Crystals of three elements: bulk modulus, mean nearest-neighbour distance and formation energy

Calculated values (PBEsol, GPAW) of the bulk modulus, mean nearest-neighbour distance and formation energy are tabulated for 6 crystals of three elements. Mean atomic masses are taken from the formulas, not from the calculations.

| crystal | structure | bulk modulus (GPa) | mean nearest-neighbour distance (Å) | formation energy (eV/atom) | mean atomic mass (u) |
|---|---|---|---|---|---|
| Co2IrSi3 | P4/mmm | 251.1 | 2.423 | -0.45 | 66 |
| Mo6Si2Ge | P-62m | 248.5 | 2.553 | -0.20 | 78 |
| Hf2N2O | I4/mmm | 168.6 | 2.023 | -2.22 | 80 |
| ZnHgS2 | P-4m2 | 69.0 | 2.388 | -0.51 | 83 |
| Sn3TeSe2 | P-3m1 | 53.4 | 3.003 | -0.39 | 107 |
| Al2PtW | P4/mmm | 203.1 | 2.663 | -0.41 | 108 |

A tendency is seen for the mean nearest-neighbour distance to be larger in crystals whose formation energy is higher. Mo6Si2Ge and Sn3TeSe2 run against this. Mo6Si2Ge has the higher formation energy (-0.20 eV/atom against -0.39 eV/atom), but its mean nearest-neighbour distance, 2.553 Å, is smaller than the 3.003 Å of Sn3TeSe2. Mo6Si2Ge has the highest formation energy (-0.20 eV/atom) and Hf2N2O the lowest formation energy (-2.22 eV/atom).